# Calculated minimum direct gaps of crystals of space group C222_1

Calculations with HSE06@PBE in GPAW 26.7.0 gave the minimum direct gaps of 11 crystals of space group C222_1, which are collected in the table below. The crystal structures had been relaxed with PBEsol before these calculations were made. The mean atomic mass was determined from the chemical formula and not from the calculations.

```
crystal    mean atomic mass (u)  minimum direct gap (eV)
SiO2                         20                     7.43
GaPO4                        27                     6.51
Y3TaO7                       51                     5.72
GeO2                         35                     5.36
Na2ZnSiO4                    25                     5.15
SnSiO4                       35                     4.86
Na2ZnGeO4                    31                     4.56
Li2HgGeO4                    44                     3.02
Na2ZnPbO4                    48                     2.33
Ga2InP3                      58                     2.10
AlGa2Sb3                     89                     1.14
```

The minimum direct gap ranged from 1.14 eV for AlGa2Sb3 to 7.43 eV for SiO2. Crystals with a higher mean atomic mass tended to have a smaller minimum direct gap.

This tendency did not hold for Y3TaO7 and Na2ZnGeO4. Although Y3TaO7 had the higher mean atomic mass (51 u against 31 u), its minimum direct gap of 5.72 eV was larger than the 4.56 eV of Na2ZnGeO4. Splitting the table gave a mean minimum direct gap of 5.81 eV for the 3 crystals that contain silicon and of 3.84 eV for the others.